### Table of mean nearest-neighbour distance and minimum direct gap for crystals of three elements

The mean nearest-neighbour distance and minimum direct gap of 10 crystals of three elements follow. They were calculated with SIESTA, using PW91.

```
crystal  structure  mean nearest-neighbour distance (Å)  minimum direct gap (eV)
LiAlO2        R-3m                                1.987                     6.12
LaClO       P4/nmm                                2.666                     4.07
MgSiN2       I-42d                                1.858                     3.70
K4AgCl5       Immm                                3.004                     3.01
NaNbO3        Amm2                                2.042                     2.84
Mg8SeS7       P3m1                                2.491                     2.67
ZrTiO4        Cmmm                                2.004                     2.16
Sc2AlN3      P-3m1                                2.176                     1.88
Ga3AsP2       Imm2                                2.415                     0.98
Ga2InN3         Cm                                2.010                     0.51
```

There is no clear link between the mean nearest-neighbour distance and the minimum direct gap in these data. The mean nearest-neighbour distance is largest for K4AgCl5, 3.004 Å, and smallest for MgSiN2, 1.858 Å. A close mean nearest-neighbour distance does not imply a close minimum direct gap. For LiAlO2 the values are 1.987 Å and 6.12 eV. For ZrTiO4 they are 2.004 Å and 2.16 eV.